Using UPET 0.3.1 at the PET-OMat-S level, we computed the volume per atom, transverse speed of sound and Poisson's ratio of 12 crystals that contain nitrogen. The table collects these results.

| crystal | structure | volume per atom (Å³) | transverse speed of sound (km/s) | Poisson's ratio |
|---|---|---|---|---|
| Hf3Sn3N8 | R3 | 15.639 | 2.192 | 0.3678 |
| Zr2Hf2N3 | R3m | 13.613 | 3.061 | 0.2898 |
| Hf4AlN3 | P6_3/mmc | 13.759 | 3.160 | 0.2416 |
| HfTaNb2N4 | C2/m | 11.206 | 3.165 | 0.3203 |
| YIn5N6 | C2/m | 13.354 | 3.363 | 0.2745 |
| InBPN | P3m1 | 14.117 | 3.428 | 0.2923 |
| ZrTaN2 | P-3m1 | 11.771 | 3.535 | 0.2822 |
| ZrHfN2 | P4/nmm | 11.895 | 3.568 | 0.2711 |
| Y4P3N | Pm-3m | 21.001 | 3.648 | 0.2247 |
| TiNb2CrN4 | P2/m | 10.100 | 3.758 | 0.3303 |
| HfTi5N6 | P2/m | 10.002 | 4.657 | 0.2596 |
| ScAl2N3 | I-4m2 | 11.914 | 4.856 | 0.3008 |

The Poisson's ratio is highest for Hf3Sn3N8, at 0.3678, and lowest for Y4P3N, at 0.2247. Knowing the Poisson's ratio of a crystal here tells us little about its transverse speed of sound.